Here are 12 crystals of three elements with their extinction coefficient at 193 nm, mean nearest-neighbour distance and density. These values come from r2SCAN calculations run in VASP 6.6.1.

| crystal | extinction coefficient at 193 nm | mean nearest-neighbour distance (Å) | density (g/cm³) |
|---|---|---|---|
| Ta3NbAl12 (Im-3m) | 3.087 | 2.80 | 6.37 |
| Al7InP8 (P-3m1) | 3.158 | 2.51 | 3.44 |
| CoNi6Sn (P4/mmm) | 2.074 | 2.49 | 9.44 |
| FeRuSi4 (P4/mmm) | 2.881 | 2.36 | 5.59 |
| Ga2TeS2 (I4_1md) | 1.889 | 2.35 | 4.23 |
| AlAgS2 (Amm2) | 1.488 | 2.30 | 3.91 |
| Bi2TeO6 (Cmce) | 1.361 | 2.06 | 8.83 |
| LaAlO3 (cubic perovskite) | 0.818 | 2.05 | 6.56 |
| Sc3Ga5N8 (I-4m2) | 1.992 | 1.99 | 4.91 |
| ZnSiN2 (Pna2_1) | 0.857 | 1.81 | 4.90 |
| LiVO3 (R-3) | 1.240 | 1.79 | 3.65 |
| Sn2PN3 (P2_1) | 1.980 | 1.79 | 6.38 |

If you sort by extinction coefficient at 193 nm, Al7InP8 comes out on top with 3.158 and LaAlO3 at the bottom with 0.818. As a rough rule, crystals with a higher extinction coefficient at 193 nm here also tend to have a larger mean nearest-neighbour distance, though not in every case.

For Sn2PN3 and LaAlO3, the extinction coefficient at 193 nm is 1.980 and 0.818, and the mean nearest-neighbour distance is 1.79 Å and 2.05 Å. Here the crystal with the higher extinction coefficient at 193 nm has the smaller mean nearest-neighbour distance, against the tendency. The mean extinction coefficient at 193 nm is 1.140 for the 3 crystals that contain oxygen and 2.156 for all the others.